We calculated the density of states near the Fermi level and Fermi velocity of 11 crystals that contain zinc. The method was PBE, and the program was FLEUR. The results fill the table below. The mean atomic mass is bookkeeping. It follows from the formula of each crystal.

| crystal | structure | DOS within 0.2 eV of the Fermi level (states/eV per atom) | mean atomic mass (u) | mean Fermi velocity (×10⁵ m/s) |
|---|---|---|---|---|
| ZnNi2Re | Pmmm | 0.811 | 92.24 | 2.60 |
| TiZnNi2 | Pmmm | 0.841 | 57.66 | 3.05 |
| Ti2ZnPt | P4mm | 0.621 | 89.05 | 3.20 |
| MgZnTe2 | P4/mmm | 0.360 | 86.22 | 3.87 |
| Hf2ZnPt | P4mm | 0.593 | 154.36 | 3.94 |
| Zr2ZnPt | P4mm | 0.624 | 110.73 | 4.07 |
| Zn2FePd | P4/mmm | 0.484 | 73.26 | 4.59 |
| LiZnCu2 | P4/mmm | 0.294 | 49.85 | 10.18 |
| ZnCd | WC type | 0.274 | 88.89 | 12.24 |
| ZnPb | R-3m | 0.440 | 136.29 | 12.70 |
| ZnAl3 | Cu3Au type | 0.373 | 36.58 | 14.40 |

The Fermi velocity and the density of states near the Fermi level tend to move in opposite directions. Where the Fermi velocity is higher, the density of states near the Fermi level is usually lower. The tendency does not hold for Zn2FePd and MgZnTe2. With 4.59 ×10⁵ m/s against 3.87 ×10⁵ m/s, Zn2FePd has the higher Fermi velocity, but with 0.484 states/eV per atom against 0.360 states/eV per atom, its density of states near the Fermi level is higher. Likewise, compare ZnPb with LiZnCu2. The Fermi velocity is 12.70 ×10⁵ m/s for ZnPb and 10.18 ×10⁵ m/s for LiZnCu2. The density of states near the Fermi level is 0.440 states/eV per atom for ZnPb and 0.294 states/eV per atom for LiZnCu2. Here the crystal with the higher Fermi velocity has the density of states near the Fermi level that is higher. The series Ti2ZnPt 3.20 ×10⁵ m/s, Zr2ZnPt 4.07 ×10⁵ m/s, Hf2ZnPt 3.94 ×10⁵ m/s swaps one element for the next one down its group. The Fermi velocity goes up at some steps and down at others.